For this exercise, 16 crystals that contain titanium were calculated with PW91 in FLEUR, and the table gives their densities of states near the Fermi level. The structures were not relaxed with the same method: that step was done earlier with PBEsol. The mean atomic mass is not a result of the calculations. It follows directly from the chemical formula.

```
crystal     structure  mean atomic mass (u)  DOS within 0.2 eV of the Fermi level (states/eV per atom)
Ti2Mo2CN         Cmmm                    52                                                       0.72
Ti4C3             R3m                    33                                                       0.40
TiRu        CsCl type                    74                                                       0.27
TiMoC            P3m1                    52                                                       0.62
TiCo3Ir3Mo      P-4m2                   112                                                       0.66
Ti2GeO3         P-6m2                    36                                                       0.66
HfTiWC3          P3m1                    74                                                       0.26
TiMo        CsCl type                    72                                                       1.68
TiB              Pnma                    29                                                       0.50
Ti3TaSi3Ge         Pm                    60                                                       0.59
TiTa2VC4         C2/m                    64                                                       0.42
TiH2         fluorite                    17                                                       0.57
TiNiSiGe           Pm                    52                                                       0.60
TiSi2            Cmcm                    35                                                       0.27
TiMoN             R3m                    53                                                       0.55
TiMo4            R-3m                    86                                                       0.91
```

If we sort the crystals by density of states near the Fermi level, the mean atomic mass goes up and down without a clear pattern. Of the crystals in the table, 6 contain molybdenum. Their mean density of states near the Fermi level is 0.86 states/eV per atom, compared with 0.45 states/eV per atom for all the others.